The table lists the mean nearest-neighbour distances of 6 crystals of space group C2/m that contain tungsten, calculated with PET-OMat-S in UPET. Mean atomic masses are taken from the formulae, not from the calculations.

```
crystal,mean atomic mass (u),mean nearest-neighbour distance (Å)
TaW3Si8,80,2.636
TiW5N6,88,2.059
Nb2W5,158,2.775
Ti2W5,145,2.723
HfW5N6,98,2.092
ZrW5N6,91,2.089
```

On the whole, the mean atomic mass rises with the mean nearest-neighbour distance. TaW3Si8 and ZrW5N6 run against this: TaW3Si8 has the larger mean nearest-neighbour distance (2.636 Å against 2.089 Å), yet its mean atomic mass is lower, 80 u against 91 u. The mean nearest-neighbour distance climbs steadily down the group: TiW5N6 2.059 Å, ZrW5N6 2.089 Å, HfW5N6 2.092 Å. Of all the entries, Nb2W5 has the largest mean nearest-neighbour distance, at 2.775 Å. The smallest mean nearest-neighbour distance, 2.059 Å, is found for TiW5N6.